## The effective hole mass, maximum zone-centre phonon frequency without LO shift, shear modulus and bulk modulus of crystals that contain aluminium

The following table gives the calculated effective hole mass, maximum zone-centre phonon frequency without LO shift, shear modulus and bulk modulus of 12 crystals that contain aluminium. The calculations were carried out with LDA in CP2K 2026.2.

| crystal | structure | hole mass (mₑ) | max. phonon at Γ, no LO shift (cm⁻¹) | shear modulus (GPa) | bulk modulus (GPa) |
|---|---|---|---|---|---|
| YAlO3 | Imma | 0.98 | 776.31 | 111 | 210.44 |
| GaAlN2 | R3m | 0.52 | 723.70 | 91 | 159.53 |
| AlInO3 | R3c | 2.71 | 687.59 | 108 | 185.63 |
| Al2SeS | P-6m2 | 0.47 | 486.36 | 20 | 33.85 |
| Al4GaP5 | Imm2 | 0.31 | 455.94 | 51 | 89.01 |
| Al2GaIn3P6 | P3m1 | 0.24 | 454.84 | 41 | 78.63 |
| Al2Ga2SbP3 | Pm | 0.30 | 440.70 | 46 | 78.99 |
| Al4As3P | P-43m | 0.26 | 403.21 | 44 | 77.81 |
| Al3Sb2As | Imm2 | 0.21 | 350.01 | 35 | 61.45 |
| AlGaAg2Se4 | I-4 | 0.19 | 348.31 | 20 | 66.95 |
| Al2Ga2Sb3As | R3m | 0.11 | 338.72 | 35 | 59.80 |
| GaAlSb2 | Pmn2_1 | 0.14 | 320.86 | 33 | 56.25 |

Of all entries, the effective hole mass of AlInO3 is the largest, with 2.71 mₑ. The effective hole mass of Al2Ga2Sb3As is the smallest, with 0.11 mₑ. Crystals with a larger effective hole mass tend to have a higher maximum zone-centre phonon frequency without LO shift as well. An exception is provided by AlInO3 and YAlO3. The effective hole mass is larger for AlInO3, at 2.71 mₑ compared with 0.98 mₑ, yet the maximum zone-centre phonon frequency without LO shift of AlInO3 is lower, at 687.59 cm⁻¹ compared with 776.31 cm⁻¹. The mean effective hole mass is 0.26 mₑ among the 7 crystals that contain gallium and 0.93 mₑ among the remaining ones.